### Computed volume per atom and longitudinal speed of sound for a set of crystals that contain zirconium

Listed in the table are the volume per atom and longitudinal speed of sound of 15 crystals that contain zirconium, computed with rigid-ion Morse using the LAMMPS 22 Jul 2025 code.

```
crystal,structure,volume per atom (Å³),longitudinal speed of sound (km/s)
Ba4ZrSn3O12,Im-3m,14.22,6.42
Ba2SrZr2SnO9,Cmmm,14.38,6.97
Ba3Zr2TiO9,P4/mmm,14.17,7.12
Sr2ZrSnO6,P4/mmm,13.96,7.18
Ba3SrZr4O12,Im-3m,14.68,7.28
ZrGe2SnO8,C222,12.00,7.53
ZrMnO3,R3c,12.36,7.59
Sr3ZrTi2O9,P4/mmm,12.94,7.78
ZrGe2SnO8,P-1,10.07,8.21
Ca2ZrTiO6,C2/m,12.23,8.45
ZrTiO4,R-3m,10.52,8.57
Zr2TiSiO8,I-4m2,11.64,8.63
ZrGeO4,Pmn2_1,11.08,8.70
ZrGeO4,P-42_1m,11.05,8.91
ZrO2,fluorite,11.01,9.15
```

The longitudinal speed of sound runs against the volume per atom here. In most pairs of crystals, the one with the larger volume per atom has the lower longitudinal speed of sound. One exception is worth pointing out: ZrGeO4 (Pmn2_1) has a larger volume per atom than ZrGe2SnO8 (P-1) (11.08 Å³ against 10.07 Å³), but its longitudinal speed of sound is higher, 8.70 km/s compared with 8.21 km/s. We see a further exception when Ba3SrZr4O12 is compared with Ba4ZrSn3O12. Here Ba3SrZr4O12 has the larger volume per atom, 14.68 Å³ against 14.22 Å³ for Ba4ZrSn3O12. Its longitudinal speed of sound, however, is higher: 7.28 km/s for Ba3SrZr4O12 and 6.42 km/s for Ba4ZrSn3O12. At one end of the range is ZrO2, whose longitudinal speed of sound is highest in the table at 9.15 km/s, and at the other end is Ba4ZrSn3O12, whose longitudinal speed of sound is lowest, at 6.42 km/s.